Calculated shear modulus and maximum zone-centre phonon frequency without LO shift for crystals of space group Cmmm

For 15 crystals of space group Cmmm, the shear modulus and maximum zone-centre phonon frequency without LO shift were calculated at the SevenNet-l3i5 level using SevenNet. The results are collected in the following table.

```
crystal     shear modulus (GPa)  max. phonon at Γ, no LO shift (cm⁻¹)
CrCuF4                     12.0                                473.05
Ca3ZnF8                    26.4                                442.84
AgMo3                      30.0                                216.39
LuMgScGe2                  32.8                                224.77
CoAg                       33.5                                224.57
ZrTiN                      48.6                                492.96
Fe4Co2NiPt                 50.7                                256.43
BiVO4                      62.8                                541.28
GeTeO4                     73.6                                621.87
TaIrO4                     79.3                                752.61
Y3TaO7                     83.7                                725.39
ScTaO4                     87.8                                788.96
MnGeO4                    101.7                                737.47
NbAlO4                    103.3                                768.74
Sc2AlInN4                 117.4                                630.67
```

In general, the higher the shear modulus, the higher the maximum zone-centre phonon frequency without LO shift, although the trend is not strict. An exception: CoAg has a higher shear modulus than CrCuF4 (33.5 GPa and 12.0 GPa), but the maximum zone-centre phonon frequency without LO shift of CoAg, 224.57 cm⁻¹, is lower than that of CrCuF4, 473.05 cm⁻¹.

The highest maximum zone-centre phonon frequency without LO shift in the table belongs to ScTaO4, with 788.96 cm⁻¹. The lowest belongs to AgMo3, with 216.39 cm⁻¹. The 7 crystals that contain oxygen have a mean maximum zone-centre phonon frequency without LO shift of 705.19 cm⁻¹. The others have a mean of 370.21 cm⁻¹.